The table below collects the maximum atomic spin moments for 9 crystals that contain vanadium, computed with r2SCAN in VASP. Just so it's clear where the structures come from, they had been relaxed with PBEsol beforehand, not with the method used for these values. The mean atomic mass column isn't a calculated result, since it simply follows from the formula.

```
crystal        structure  max. spin moment of an atom (μB)  mean atomic mass (u)
VAlO3                R32                               1.9                 25.18
ZrTiV2O8            C222                               1.0                 30.75
TiNbV2S8              Pm                               1.4                 41.59
ZrHfV2O8              Pm                               1.1                 41.63
VNiSi       half-Heusler                               0.9                 45.91
TaVO4             Cmc2_1                               1.9                 49.31
V2Sb2P3Cl3          Pmm2                               2.0                 54.47
VPd3              I4/mmm                               1.2                 92.55
ScVHg               I4mm                               1.1                 98.83
```

If we look down the maximum atomic spin moment column, V2Sb2P3Cl3 has the largest maximum atomic spin moment, 2.0 μB, while VNiSi has the smallest maximum atomic spin moment, 0.9 μB. There is no obvious connection in this table between the mean atomic mass of a crystal and its maximum atomic spin moment.

Some of these crystals exist only on paper, and calculations of this kind cannot tell whether all of them can be made.